Lattice parameter a, elastic constant C12 and Debye temperature of crystals of space group Fm-3m: calculated values

For 9 crystals of space group Fm-3m I computed the lattice parameter a, elastic constant C12 and Debye temperature with PBEsol in SIESTA 5.4.2. The table gives the results.

\begin{tabular}{lrrr}
\hline
crystal & a (Å) & C12 (GPa) & elastic Debye temperature (K) \\
\hline
Rb2PtCl6 & 9.873 & 11.62 & 159.9 \\
Rb2NaYCl6 & 10.543 & 8.84 & 211.8 \\
LaMg3 & 7.426 & 27.21 & 317.4 \\
Ca2TaAlO6 & 7.669 & 108.39 & 674.1 \\
Ba2YNbO6 & 8.415 & 70.06 & 499.6 \\
Cs2YAgCl6 & 10.573 & 20.97 & 185.2 \\
K2TaNbO6 & 7.974 & 77.80 & 660.0 \\
Cs2YAgI6 & 11.870 & 15.39 & 132.8 \\
SrGe2PbO6 & 7.703 & 107.76 & 574.2 \\
\hline
\end{tabular}

The highest Debye temperature I found is that of Ca2TaAlO6 (674.1 K). The lowest Debye temperature is that of Cs2YAgI6 (132.8 K). As a tendency, I see a higher elastic constant C12 in the crystals whose Debye temperature is higher. Rb2NaYCl6 and Cs2YAgI6 go against this. Rb2NaYCl6 has the higher Debye temperature of the two (211.8 K against 132.8 K), but its elastic constant C12 of 8.84 GPa is lower than the 15.39 GPa of Cs2YAgI6. Averaged over the 4 crystals that contain oxygen, the Debye temperature is 602.0 K, against 201.4 K for the rest.